For 12 crystals that contain germanium, the following table gives the Poisson's ratio, elastic constant C12, shear modulus and elastic constant C33 as calculated with PET-OMat-S in UPET. Calculations of this kind do not tell us whether all of these crystals can actually be made. Some of them exist only on paper.

```
crystal       structure  Poisson's ratio  C12 (GPa)  shear modulus (GPa)  C33 (GPa)
Ni3Pt2Si3Ge2       P3m1             0.44      107.4                   13      164.3
SiGe2Pb3           P3m1             0.25       24.9                   24       79.8
GeSnTeS          P4/mmm             0.30       59.6                   25      143.9
CdNi4Ge           P-6m2             0.42      181.3                   26      288.1
Ge3SeS2           P-3m1             0.25       27.9                   34       86.8
ZrTaGe2            R-3m             0.35       80.2                   43      150.7
Si4Ge5Sn          I-4m2             0.22       22.0                   44      107.8
IrRu3Ge4             R3             0.35      120.0                   54      282.2
Co5Ni2SiGe3       P-6m2             0.35      172.5                   58      275.3
CoW2Si3Ge3         I4mm             0.32      127.7                   72      374.2
YCo6Ge6          P6/mmm             0.27       90.7                   85      403.3
CoMoGe            P-62m             0.31      127.8                   87      290.9
```

Of all the crystals in the table, CoMoGe has the highest shear modulus at 87 GPa, while Ni3Pt2Si3Ge2 has the lowest shear modulus at 13 GPa. A higher elastic constant C33 mostly goes with a higher shear modulus here, although the trend is not strict. Not all crystals follow this pattern. The elastic constant C33 is higher for Ni3Pt2Si3Ge2 (164.3 GPa) than for Ge3SeS2 (86.8 GPa), whereas the shear modulus of Ni3Pt2Si3Ge2 (13 GPa) is lower than that of Ge3SeS2 (34 GPa). CdNi4Ge and CoMoGe are almost twins in elastic constant C33 (288.1 GPa and 290.9 GPa) but not in shear modulus, where they reach 26 GPa and 87 GPa.